**Calculated density, formation energy and mean nearest-neighbour distance of crystals of four elements**

The table lists the density, formation energy and mean nearest-neighbour distance of 11 crystals of four elements, as calculated with r2SCAN in the unnamed code. No calculation is involved in the mean atomic mass, which is fixed by the formula.

<table>
<tr><th>crystal</th><th>density (g/cm³)</th><th>formation energy (eV/atom)</th><th>mean atomic mass (u)</th><th>mean nearest-neighbour distance (Å)</th></tr>
<tr><td>NiCuAgSn (Pmmm)</td><td>9.69</td><td>0.08</td><td>87.2</td><td>2.6627</td></tr>
<tr><td>CaMgTi2P4 (P4/mmm)</td><td>3.28</td><td>-0.86</td><td>35.5</td><td>2.6040</td></tr>
<tr><td>Al2In2SbAs3 (Pm)</td><td>4.82</td><td>-0.42</td><td>78.8</td><td>2.5258</td></tr>
<tr><td>Cu2HgSnS4 (Pmn2_1)</td><td>5.59</td><td>-0.40</td><td>71.8</td><td>2.3518</td></tr>
<tr><td>Ti3VAl2N2 (P3m1)</td><td>4.54</td><td>-1.19</td><td>34.6</td><td>2.2316</td></tr>
<tr><td>Si2Ge2PbC (Cm)</td><td>5.81</td><td>0.45</td><td>70.1</td><td>2.2180</td></tr>
<tr><td>Zr3TiNb2N6 (C2/m)</td><td>7.29</td><td>-1.65</td><td>49.3</td><td>2.1964</td></tr>
<tr><td>KAs4IO6 (P6/mmm)</td><td>4.14</td><td>-1.40</td><td>46.8</td><td>2.0742</td></tr>
<tr><td>ScGaIn2O6 (R3)</td><td>6.30</td><td>-2.37</td><td>44.0</td><td>2.0247</td></tr>
<tr><td>NaLi3Nb4O12 (C2)</td><td>4.16</td><td>-2.74</td><td>30.4</td><td>1.9356</td></tr>
<tr><td>SrAl2Ge2O8 (P-3)</td><td>3.63</td><td>-2.67</td><td>31.9</td><td>1.7957</td></tr>
</table>

Crystals with a higher formation energy mostly have a larger mean nearest-neighbour distance as well. One exception is given by Si2Ge2PbC and CaMgTi2P4, with values of formation energy of 0.45 eV/atom and -0.86 eV/atom and values of mean nearest-neighbour distance of 2.2180 Å and 2.6040 Å. Here the crystal with the higher formation energy, Si2Ge2PbC, has the smaller mean nearest-neighbour distance.

The mean formation energy is -2.29 eV/atom for the 4 crystals that contain oxygen and -0.57 eV/atom for all others. The highest formation energy in the table is found for Si2Ge2PbC (0.45 eV/atom), the lowest for NaLi3Nb4O12 (-2.74 eV/atom).